Using VASP with PBE+U, we calculated the volume per atom and band gap on the k-point mesh of 17 crystals of space group Pmn2_1. The table summarises these values. Gaps under 0.1 eV are given as zero.

<table>
<tr><th>crystal</th><th>volume per atom (Å³)</th><th>gap on the k-point mesh (eV)</th></tr>
<tr><td>EuBClF4</td><td>15.31</td><td>4.00</td></tr>
<tr><td>MnB4O7</td><td>8.33</td><td>3.96</td></tr>
<tr><td>Na4LiCoO4</td><td>13.43</td><td>1.85</td></tr>
<tr><td>Na2FeGeO4</td><td>14.15</td><td>1.64</td></tr>
<tr><td>K5CoO4</td><td>20.03</td><td>1.56</td></tr>
<tr><td>Cr2CdB2O7</td><td>10.31</td><td>1.55</td></tr>
<tr><td>V2TlO5</td><td>16.49</td><td>1.42</td></tr>
<tr><td>Mg2Mn2CrO8</td><td>10.64</td><td>1.29</td></tr>
<tr><td>KNa4CrO4</td><td>15.39</td><td>0.85</td></tr>
<tr><td>NaYCr2O6</td><td>10.73</td><td>0.72</td></tr>
<tr><td>CaPrV2O6</td><td>11.83</td><td>0.44</td></tr>
<tr><td>PrGdNi7P4</td><td>13.81</td><td>0.00</td></tr>
<tr><td>CaPrMn2O6</td><td>11.58</td><td>0.00</td></tr>
<tr><td>Eu7TaSi4</td><td>28.81</td><td>0.00</td></tr>
<tr><td>CaHoMn2O6</td><td>11.16</td><td>0.00</td></tr>
<tr><td>EuMn2Fe2Ge2</td><td>15.80</td><td>0.00</td></tr>
<tr><td>RbNbMn3O9</td><td>12.90</td><td>0.00</td></tr>
</table>

If we compare the volume per atom with the band gap on the k-point mesh, no consistent pattern appears for these crystals. These calculations are silent on whether the crystals can be made in practice. Several of them may exist only on paper.